## Formation energy and mean nearest-neighbour distance of crystals that contain aluminium

This table covers 20 crystals that contain aluminium. It gives their formation energy and mean nearest-neighbour distance, calculated with mBEEF. The program was VASP. The mass column needs no calculation. The formula fixes it.

| crystal | structure | mean atomic mass (u) | formation energy (eV/atom) | mean nearest-neighbour distance (Å) |
|---|---|---|---|---|
| Al10WMo | P312 | 45.80 | -0.2329 | 2.73 |
| Al5Cu | Pmmm | 33.08 | -0.0541 | 2.71 |
| CaAl2Te4 | P-42m | 86.35 | -0.8431 | 2.70 |
| Al3W | I4/mmm | 66.20 | -0.1226 | 2.68 |
| Al2In4Sb5P | P3m1 | 96.08 | -0.2165 | 2.67 |
| Al5Ir | Pmmm | 54.52 | -0.3572 | 2.65 |
| Nb6AlSn | Pm-3 | 87.89 | -0.2259 | 2.61 |
| Nb6AlIn | Pm-3 | 87.40 | -0.1301 | 2.61 |
| Ta2Al3Rh | P6_3/mmc | 90.96 | -0.6202 | 2.58 |
| Zn2Al3 | P-3m1 | 42.34 | 0.1397 | 2.58 |
| Ta2Al3Ni | P6_3/mmc | 83.59 | -0.5044 | 2.54 |
| AlSe | Pnnm | 52.98 | -0.7643 | 2.42 |
| ZnAlSbS | R3m | 61.55 | -0.5228 | 2.42 |
| Al2GaAsP2 | Imm2 | 43.43 | -0.6393 | 2.39 |
| AlAgS2 | P6_3/mmc | 49.74 | -0.8490 | 2.37 |
| GaAlP2 | I-42d | 39.66 | -0.6175 | 2.37 |
| ZnAlPS | R3m | 38.85 | -0.8424 | 2.32 |
| AlAuS2 | P6_3/mmc | 72.02 | -0.8350 | 2.31 |
| Al4SeCN2 | I-42m | 28.37 | -0.8910 | 1.99 |
| AlCd2AgO4 | I-42m | 52.96 | -1.6506 | 1.96 |

As a rule, the mean nearest-neighbour distance is larger where the formation energy is higher. The rule is not strict. Compare Ta2Al3Ni and CaAl2Te4. The formation energy of Ta2Al3Ni is higher: -0.5044 eV/atom against -0.8431 eV/atom. But its mean nearest-neighbour distance is smaller: 2.54 Å against 2.70 Å. Zn2Al3 has the highest formation energy in the table, 0.1397 eV/atom. AlCd2AgO4 has the lowest formation energy, -1.6506 eV/atom.